## The product of resistivity and mean free path, Debye temperature, Drude plasma energy and longitudinal speed of sound of crystals of the Cu3Au type, as calculated

The table lists product of resistivity and mean free path, Debye temperature, Drude plasma energy and longitudinal speed of sound for 11 crystals of the Cu3Au type. I calculated every value with PBE, running VASP 6.6.1.

| crystal | resistivity × mean free path (×10⁻¹⁶ Ω m²) | elastic Debye temperature (K) | Drude plasma energy (eV) | longitudinal speed of sound (km/s) |
|---|---|---|---|---|
| Al3Ag | 6.70 | 268.8 | 10.271 | 4.83 |
| TiRh3 | 6.98 | 476.8 | 5.960 | 6.21 |
| AuPd3 | 7.00 | 248.1 | 6.107 | 4.08 |
| MgAg3 | 8.70 | 235.8 | 8.669 | 3.78 |
| CoAu3 | 9.37 | 136.2 | 6.203 | 3.13 |
| Ag3Sn | 9.69 | 183.8 | 7.768 | 3.35 |
| Ag3Au | 9.80 | 195.9 | 8.238 | 3.40 |
| TaCo3 | 9.83 | 482.7 | 4.263 | 5.90 |
| TaRh3 | 9.92 | 449.3 | 5.445 | 5.82 |
| Al3Rh | 12.46 | 403.1 | 5.615 | 6.15 |
| TaIr3 | 13.66 | 421.9 | 5.202 | 5.39 |

- Broadly speaking, a crystal with a higher longitudinal speed of sound also has a higher Debye temperature, but the pattern is not strict.
- Al3Rh doesn't follow this. Its longitudinal speed of sound is higher than that of TaRh3 (6.15 km/s against 5.82 km/s), yet its Debye temperature, 403.1 K, is lower than the 449.3 K of TaRh3.
- The series TaCo3 482.7 K, TaRh3 449.3 K, TaIr3 421.9 K replaces one element by the next one down its group, and each step lowers the Debye temperature.